The distance to the site's neighbours, substitution energy and change in volume per atom listed here for 10 point defects in crystals that contain silicon are calculated values (SevenNet-0+D3(BJ), SevenNet).

| crystal | crystal structure | defect | mean distance to neighbours (Å) | substitution energy (eV) | change in volume (%) |
|---|---|---|---|---|---|
| Si3N4 | I-43d | Ce-doped, cell of 28 atoms | 2.17 | 1.02 | 6.2 |
| ScNbSi2O8 | I-4m2 | In-doped, cell of 36 atoms | 1.97 | 6.89 | 4.9 |
| Al2SiO5 | Pnnm | Zn-doped, cell of 32 atoms | 1.98 | 5.82 | 2.4 |
| Si2Ge2SnC | P3m1 | Sb-doped, cell of 24 atoms | 2.60 | 0.51 | 1.7 |
| HfSiC2 | P3m1 | Ga-doped, cell of 32 atoms | 2.05 | 2.06 | 1.4 |
| SiC | I-4m2 | Ga-doped, −1.2% biaxial strain in the (001) plane, cell of 32 atoms | 1.99 | 1.76 | 1.0 |
| Si5GeN8 | Pm | C-doped, cell of 42 atoms | 1.75 | 3.70 | 0.8 |
| SiO2 | I4_1/amd | B-doped, cell of 30 atoms | 1.80 | 4.00 | 0.4 |
| SiSn | zinc blende | Ga-doped, cell of 32 atoms | 2.43 | −0.20 | −1.7 |
| SiS2 | P2_1/c | B-doped, cell of 36 atoms | 1.94 | 1.21 | −1.9 |

On the whole, the distance to the site's neighbours is smaller for crystals whose substitution energy is higher. The tendency fails for In-doped ScNbSi2O8 compared with C-doped Si5GeN8. Its substitution energy is higher (6.89 eV against 3.70 eV), but its distance to the site's neighbours is larger (1.97 Å against 1.75 Å). The distance to the site's neighbours is largest for Sb-doped Si2Ge2SnC (2.60 Å) and smallest for C-doped Si5GeN8 (1.75 Å). The defects are neutral, and their energies are for atoms exchanged with the pure elements.